How crystals of three elements compare: degree of spin polarisation near the Fermi level, formation energy and density of states near the Fermi level

Below are calculated degree of spin polarisation near the Fermi level, formation energy and density of states near the Fermi level for 11 crystals of three elements. The calculations used PBEsol and ran in GPAW 26.7.0. The mean atomic mass is bookkeeping. It follows from the formula of each crystal.

```
crystal,degree of spin polarisation (%),formation energy (eV/atom),DOS within 0.2 eV of the Fermi level (states/eV per atom),mean atomic mass (u)
MnAuSb (P4/nmm),14.1,0.125,0.5,124.6
VWO4 (Cmmm),16.5,-2.194,0.5,49.8
NbMnSi2 (Pmn2_1),0.9,-0.479,0.6,51.0
Fe6SiSn (R-3m),13.1,-0.143,0.7,60.2
YZrFe4 (F-43m),15.7,-0.197,0.7,67.3
Nb2MnFe (P4/mmm),48.9,-0.113,0.8,74.1
Mn5Co4Pt (P4/mmm),70.8,0.002,0.8,70.6
MgMn2Co (F-43m),22.2,0.385,0.8,48.3
Fe2Ni2Pt (Cm),54.5,-0.057,0.9,84.8
InFe3C (Pm-3m),49.9,-0.001,0.9,58.9
MnFe6Ge (P4/mmm),20.5,-0.038,1.1,57.8
```

Sort the crystals by degree of spin polarisation near the Fermi level, and the density of states near the Fermi level mostly climbs along with it. Not every crystal fits. Mn5Co4Pt has a higher degree of spin polarisation near the Fermi level than MnFe6Ge, 70.8 % against 20.5 %. Yet its density of states near the Fermi level is lower, 0.8 states/eV per atom against 1.1 states/eV per atom. At the top for degree of spin polarisation near the Fermi level stands Mn5Co4Pt, with 70.8 %. At the bottom stands NbMnSi2, with 0.9 %.